We calculated the lattice parameter a and density of 6 crystals of space group P-42m that contain antimony with PBE in GPAW. The results are collected in the table below. The mean atomic mass in the table is not a result of the calculations. It follows directly from the chemical formula.

\begin{tabular}{lrrr}
\hline
crystal & mean atomic mass (u) & a (Å) & density (g/cm³) \\
\hline
Al4SbAsP2 & 45.8 & 5.739 & 3.216 \\
In4SbAsP2 & 89.7 & 6.163 & 5.073 \\
In4SbAs2P & 95.2 & 6.236 & 5.238 \\
In4Sb2AsP & 101.1 & 6.327 & 5.279 \\
AlGaIn2Sb4 & 101.7 & 6.401 & 5.124 \\
InTl2SbS4 & 96.7 & 7.816 & 5.356 \\
\hline
\end{tabular}

As a rule of thumb for this table, the higher the mean atomic mass, the larger the lattice parameter a. Not every pair of crystals follows it. In4Sb2AsP and InTl2SbS4 do not follow this tendency. In4Sb2AsP has the higher mean atomic mass (101.1 u against 96.7 u), but its lattice parameter a is smaller (6.327 Å against 7.816 Å). Of all crystals in the table, InTl2SbS4 has the largest lattice parameter a and Al4SbAsP2 the smallest. For In4SbAs2P and InTl2SbS4, the mean atomic mass is 95.2 u and 96.7 u, respectively, which is nearly the same. The lattice parameter a is 6.236 Å and 7.816 Å, which is clearly different.